The distance to the site's neighbours and change in volume per atom of 18 point defects in crystals that contain silicon were computed with VASP 6.6.1, using r2SCAN, and are shown in the following table.

| crystal | crystal structure | defect | mean distance to neighbours (Å) | change in volume (%) |
|---|---|---|---|---|
| Si3Ge | P-6m2 | 16.7% P | 2.353 | −0.5 |
| Si10GeSn | Cm | P-doped, cell of 36 atoms | 2.375 | −0.4 |
| ZrSiO4 | I4_1/amd | 12.5% Sc | 2.234 | 0.1 |
| NiRuSi2 | Pmn2_1 | 6.25% Al | 2.503 | 0.5 |
| ZrSiS | P4/nmm | 12.5% Ga | 2.686 | 0.5 |
| Ir2Si3 | P-3m1 | Ga-doped, cell of 30 atoms | 2.562 | 0.5 |
| Si4Ge3Sn | P3m1 | 6.25% Al | 2.438 | 0.7 |
| YTaSi2 | Pmc2_1 | 12.5% Hf | 2.822 | 0.9 |
| SiGe5C6 | P31m | B-doped, cell of 36 atoms | 1.997 | 1.0 |
| Si4Ge3Sn2C3 | P3m1 | Bi-doped, cell of 36 atoms | 2.423 | 1.5 |
| Ti3Co3Si2Ge | P-62m | 16.7% Sb | 2.650 | 2.7 |
| TiSi2 | Cmcm | 5% Sb | 2.875 | 2.8 |
| SiC3 | P3m1 | In-doped, cell of 36 atoms | 2.035 | 3.1 |
| SiGe3C4 | Cm | 25% Sb | 2.107 | 3.4 |
| SnSiO4 | Cmmm | Bi-doped, cell of 24 atoms | 2.163 | 3.7 |
| TiSiC2 | Cm | 20% Sb | 2.108 | 4.3 |
| Si3Ge5 | P3m1 | 16.7% Sb | 2.684 | 5.3 |
| MoSi | P2_13 | 25% Bi | 2.968 | 11.6 |

The largest change in volume per atom in the table belongs to MoSi with 25% Bi, at 11.6 %. The smallest belongs to Si3Ge with 16.7% P, at −0.5 %. We see no clear connection between the change in volume per atom and the distance to the site's neighbours of these crystals.